**Band gaps computed for crystals of space group P-3m1 that contain oxygen**

Table 1 gives calculated values of band gaps for 6 crystals of space group P-3m1 that contain oxygen. The calculations used TASK and were run in GPAW. The crystal structures were relaxed beforehand with r2SCAN. The column of mean atomic masses is derived from the formulas, not from the calculations.

```
crystal     band gap (eV)  mean atomic mass (u)
Ba3HfSn2O9          4.194                    65
Ba3ZrSn2O9          4.348                    59
Ba3TiSn2O9          3.802                    56
LaLuAl2O6           5.319                    46
LaYAl2O6            5.628                    38
LaScAl2O6           4.869                    33
```

In most cases, a higher mean atomic mass goes with a smaller band gap. The trend does not hold for Ba3HfSn2O9 relative to Ba3TiSn2O9. The mean atomic mass is higher for Ba3HfSn2O9 (65 u) than for Ba3TiSn2O9 (56 u). The band gap of Ba3HfSn2O9 (4.194 eV) is nonetheless larger than that of Ba3TiSn2O9 (3.802 eV). The 3 crystals that contain lanthanum have a mean band gap of 5.272 eV. The remaining crystals average 4.115 eV.